The maximum gap near the Fermi level and maximum atomic spin moment in this table come from PBE calculations in Quantum ESPRESSO and cover 6 point defects in crystals that contain oxygen.

```
crystal	crystal structure	defect	max. gap near the Fermi level (eV)	max. spin moment of an atom (μB)
Al2GaInO6	Cm	25% Cd	2.39	0.108
Mg2C2S3O3	C2	N-doped, cell of 30 atoms	2.12	0.231
CoCO3	R-3c	C interstitial, cell of 41 atoms	0.62	2.336
ZnSnO3	R32	25% Ag	0.42	0.383
YFe3B4O12	R32	4.17% N	0.36	3.807
LaFe2BiO6	R3	Co-doped, cell of 30 atoms	0.28	3.534
```

Where the maximum atomic spin moment is larger, the maximum gap near the Fermi level is usually smaller. One exception is the C interstitial in CoCO3: its maximum atomic spin moment is larger than that of ZnSnO3 with 25% Ag (2.336 μB against 0.383 μB), yet its maximum gap near the Fermi level is larger (0.62 eV against 0.42 eV). The largest maximum atomic spin moment in the table belongs to YFe3B4O12 with 4.17% N (3.807 μB), the smallest to Al2GaInO6 with 25% Cd (0.108 μB).